Below are maximum gap near the Fermi level and distance to the site's neighbours for 7 point defects in crystals that contain iodine. Every value is a calculated result. The calculations used PBE and were run in VASP.

```
crystal,crystal structure,defect,max. gap near the Fermi level (eV),mean distance to neighbours (Å)
NaAlAsI,Fmmm,"12.5% Se, +1% biaxial strain in the (010) plane",1.13,2.49
Cu5AgI6,Pm,8.33% Te,1.04,2.56
KI,rock salt,"Se-doped, cell of 32 atoms",3.25,3.51
InTeI,–,"25% Sb, sheet",1.37,2.95
Li4IN,R-3m,6.25% Ni,0.81,1.78
In2IBr,Amm2,"Se-doped, cell of 24 atoms",0.93,2.79
BaI2,Pnma,6.25% Se,2.24,3.24
```

The maximum gap near the Fermi level is largest for Se-doped KI (3.25 eV) and smallest for Li4IN with 6.25% Ni (0.81 eV). Crystals with a larger maximum gap near the Fermi level mostly have a larger distance to the site's neighbours as well. NaAlAsI with 12.5% Se and Se-doped In2IBr are an example of an exception. Although the maximum gap near the Fermi level of NaAlAsI with 12.5% Se is larger, at 1.13 eV against 0.93 eV, its distance to the site's neighbours is smaller, at 2.49 Å against 2.79 Å.